The following table contains calculated values of the mean nearest-neighbour distance and density for 11 crystals of three elements. The calculations were carried out in VASP 6.6.1 with r2SCAN.

```
crystal    structure  mean nearest-neighbour distance (Å)  density (g/cm³)
Li2TlSb      Heusler                                3.046             6.49
HgPb2Se3        Immm                                2.936             8.54
MgScAu6        P-3m1                                2.911            14.63
TiTa2Al9        C2/m                                2.698             5.78
Hf3Nb2S10     I4/mmm                                2.647             5.99
NbSnS2      P6_3/mmc                                2.557             5.45
Ta9Co2S6       P-62m                                2.455            10.64
BaZrN2        P4/nmm                                2.236             5.83
TaMoN2         P-6m2                                2.207            12.06
ZrSnO4        P2_1/c                                2.070             6.04
In3Cu5O4          Cm                                1.924             6.35
```

The lowest density is obtained for NbSnS2, with 5.45 g/cm³, and the highest for MgScAu6, with 14.63 g/cm³. The values of the density and of the mean nearest-neighbour distance show no evident relation to each other in this table. The density is nearly the same for Hf3Nb2S10 and ZrSnO4, at 5.99 g/cm³ and 6.04 g/cm³. Their mean nearest-neighbour distance, however, is 2.647 Å and 2.070 Å.